Calculated ionisation energy and minimum direct gap of films with (001) faces

For 7 films with (001) faces, the ionisation energy and minimum direct gap were calculated with WC, using Quantum ESPRESSO. The results are gathered in the table below. Before these calculations, the structures had been relaxed with another method, PBEsol.

| crystal | crystal structure | film | ionisation energy (eV) | minimum direct gap (eV) |
|---|---|---|---|---|
| RbF(001) | rock salt | 8.4 Å | 5.750 | 5.0 |
| HfO2(001) | rutile | 11.2 Å | 5.448 | 3.6 |
| MgWO4(001) | P2/c | 9.9 Å | 7.169 | 3.4 |
| Si(001) | diamond | 5.4 Å, H-capped | 5.367 | 1.9 |
| Ba2PbO4(001) | I4/mmm | 19.9 Å | 4.019 | 1.5 |
| SiGe2H(001) | – | 10 Å, H-capped, H at the surface | 4.560 | 0.8 |
| SiGe2Br(001) | – | 10 Å, H-capped, Br at the surface | 5.356 | 0.6 |

There is a tendency in the table for the minimum direct gap to be larger where the ionisation energy is higher. The tendency is not without exceptions. Compare SiGe2Br(001) with Ba2PbO4(001): the ionisation energy of SiGe2Br(001), 5.356 eV, is higher than the 4.019 eV of Ba2PbO4(001), and yet the minimum direct gap of SiGe2Br(001), 0.6 eV, is smaller than that of Ba2PbO4(001), 1.5 eV. HfO2(001) and SiGe2Br(001) have nearly the same ionisation energy (5.448 eV and 5.356 eV), but clearly different minimum direct gaps: 3.6 eV and 0.6 eV.